# Films that contain nickel and their calculated work function, maximum atomic spin moment and density of states near the Fermi level

The following values are calculated, not measured: work function, maximum atomic spin moment and density of states near the Fermi level for 9 films that contain nickel, obtained with LDA in SIESTA. The crystal structures had been relaxed with PBE before these calculations.

```
crystal,crystal structure,film,work function (eV),max. spin moment of an atom (μB),DOS within 0.2 eV of the Fermi level (states/eV per atom)
MnNiAs(110),half-Heusler,10.0 Å,4.518,4.0,0.41
MnFeNi2(110),P4/mmm,5.6 Å,4.486,4.0,0.95
MnNi2Sn(110),Heusler,4.3 Å,4.473,3.9,0.79
MnAlNi(11-20),P6_3/mmc,4.1 Å,4.674,3.3,1.16
Fe2CoNi(010),Cm,3.8 Å,4.278,3.0,1.26
Fe3Ni2(0001),R-3m,4.1 Å,4.534,2.7,1.22
Ni2Pd(101),I4/mmm,7.7 Å,4.784,0.8,1.91
NiPt(110),P4/mmm,7.7 Å,5.335,0.8,1.73
Ni2Cu(11-20),CdI2 type,6.3 Å,4.488,0.7,1.58
```

At the upper end of the density of states near the Fermi level values is Ni2Pd(101) with 1.91 states/eV per atom. At the lower end is MnNiAs(110) with 0.41 states/eV per atom. As a rule, though not without exceptions, a larger maximum atomic spin moment goes together with a lower density of states near the Fermi level in this table. This does not hold for Ni2Pd(101) and Ni2Cu(11-20). Although the maximum atomic spin moment of Ni2Pd(101) is larger (0.8 μB compared with 0.7 μB), its density of states near the Fermi level is higher (1.91 states/eV per atom compared with 1.58 states/eV per atom). Of the crystals listed, 4 contain manganese. Their mean density of states near the Fermi level is 0.83 states/eV per atom, while the others have a mean of 1.54 states/eV per atom.